**Calculated volume per atom and elastic constant C33 of crystals that contain vanadium**

The values below are volume per atom and elastic constant C33 of 15 crystals that contain vanadium, computed with PET-OMat-S as implemented in UPET.

| crystal | volume per atom (Å³) | C33 (GPa) |
|---|---|---|
| Hf7V (P-6m2) | 21.493 | 203 |
| KVCuN2 (P-4m2) | 15.559 | 114 |
| Ba2VBiO6 (P4/mmm) | 15.366 | 224 |
| V2CoIrSi8 (R3m) | 14.614 | 292 |
| V3S2 (R32) | 14.379 | 253 |
| V2NiMoSi2 (R3m) | 14.079 | 289 |
| Sr2VPtO6 (P4/mmm) | 12.571 | 373 |
| VCr3Si4 (R3) | 12.403 | 321 |
| Sr2VIrO6 (I4/m) | 12.162 | 259 |
| TaVWC2 (R3m) | 11.597 | 451 |
| Hf2VC3 (I4/mmm) | 11.469 | 519 |
| TiVWC2 (R3m) | 11.224 | 415 |
| V3C2F (P-4m2) | 10.972 | 307 |
| Ti3V2C2N3 (R3m) | 9.450 | 453 |
| VMoN2 (P-6m2) | 9.421 | 753 |

Crystals with a higher elastic constant C33 mostly have a smaller volume per atom, though not without exception. The tendency does not hold for TaVWC2 and V3C2F. With 451 GPa against 307 GPa, TaVWC2 leads in elastic constant C33, while its volume per atom of 11.597 Å³ is larger than the 10.972 Å³ of V3C2F. The mean volume per atom is 10.942 Å³ among the 5 crystals that contain carbon and 14.205 Å³ among the others.